# Maximum gap near the Fermi level and maximum atomic spin moment of point defects in crystals that contain oxygen, as calculated

For 7 point defects in crystals that contain oxygen we calculated the maximum gap near the Fermi level and maximum atomic spin moment with mBJ in VASP 6.6.1, and the table collects the results. These calculations use structures that were relaxed with a different method, PBEsol.

| crystal | crystal structure | defect | max. gap near the Fermi level (eV) | max. spin moment of an atom (μB) |
|---|---|---|---|---|
| Mg3Zn2O5 | C2/m | Ag-doped, cell of 30 atoms | 2.566 | 0.46 |
| YAsO4 | I4_1/amd | Y interstitial, cell of 37 atoms | 1.184 | 0.17 |
| Sr2NiWO6 | I4/m | Nb-doped, cell of 40 atoms | 2.555 | 1.74 |
| LiTaO3 | R3c | Li vacancy, cell of 39 atoms | 4.391 | 0.21 |
| K3BiO3 | P2_13 | Cd-doped, cell of 28 atoms | 3.528 | 0.35 |
| Ni3TeO6 | R3 | Fe-doped, cell of 40 atoms | 1.736 | 3.85 |
| NaScO2 | R-3m | Cd-doped, +4.5% biaxial strain in the (0001) plane, cell of 28 atoms | 3.727 | 0.35 |

The maximum gap near the Fermi level is largest for the Li vacancy in LiTaO3 (4.391 eV) and smallest for the Y interstitial in YAsO4 (1.184 eV). In this table there is no clear connection between the maximum atomic spin moment and the maximum gap near the Fermi level.